# Defect formation energy, maximum shift of a host atom and maximum gap near the Fermi level, computed for point defects in crystals that contain sulfur

Calculations with r2SCAN+D4 in the unnamed plane-wave code gave the defect formation energy, maximum shift of a host atom and maximum gap near the Fermi level of 11 point defects in crystals that contain sulfur shown in the table.

| crystal | crystal structure | defect | defect formation energy (eV) | max. shift of a host atom (Å) | max. gap near the Fermi level (eV) |
|---|---|---|---|---|---|
| Cd5SeS4 | R3m | S interstitial, cell of 31 atoms | 1.4 | 1.4 | 0.9 |
| Zn3Cd2SeS4 | R3m | Se interstitial, cell of 41 atoms | 2.0 | 1.2 | 1.4 |
| Cu2AgAsS4 | I-42m | H interstitial, cell of 41 atoms | 0.9 | 0.8 | 0.5 |
| Zn7Te4S3 | Imm2 | S vacancy (site 1 of 2), cell of 27 atoms | 4.0 | 0.8 | 1.1 |
| Na2SO4 | Fddd | Na interstitial, cell of 43 atoms | 3.4 | 0.5 | 5.9 |
| CdSbS2Br | C2/m | Br vacancy, cell of 29 atoms | 3.1 | 0.3 | 1.8 |
| KBiS2 | R-3m | Bi vacancy, cell of 27 atoms | 4.9 | 0.2 | 2.0 |
| Zn3HgS4 | Pm | Zn vacancy (site 3 of 3), +2% biaxial strain in the (010) plane, cell of 31 atoms | 4.3 | 0.2 | 1.6 |
| Zn2Cd2SeS3 | P3m1 | Cd-on-Zn antisite (site 3 of 4), cell of 48 atoms | 0.2 | 0.2 | 1.4 |
| MgCd5S6 | P3m1 | Cd vacancy (site 3 of 5), cell of 47 atoms | 4.6 | 0.1 | 1.7 |
| In4TeSe2S | P3m1 | Se-on-Te antisite (site 2 of 2), cell of 48 atoms | -0.6 | 0.1 | 0.6 |

In most cases, the larger the maximum gap near the Fermi level, the higher the defect formation energy. The tendency does not hold for the Na interstitial in Na2SO4 compared with the Cd vacancy in MgCd5S6. Although the Na interstitial in Na2SO4 has the larger maximum gap near the Fermi level (5.9 eV, against 1.7 eV for the Cd vacancy in MgCd5S6), its defect formation energy of 3.4 eV is lower than the 4.6 eV of the Cd vacancy in MgCd5S6. Among the crystals listed, maximum gap near the Fermi level is largest for the Na interstitial in Na2SO4 and smallest for the H interstitial in Cu2AgAsS4, with 5.9 eV and 0.5 eV respectively. Defect energies are for neutral defects, with atoms exchanged with the pure elements.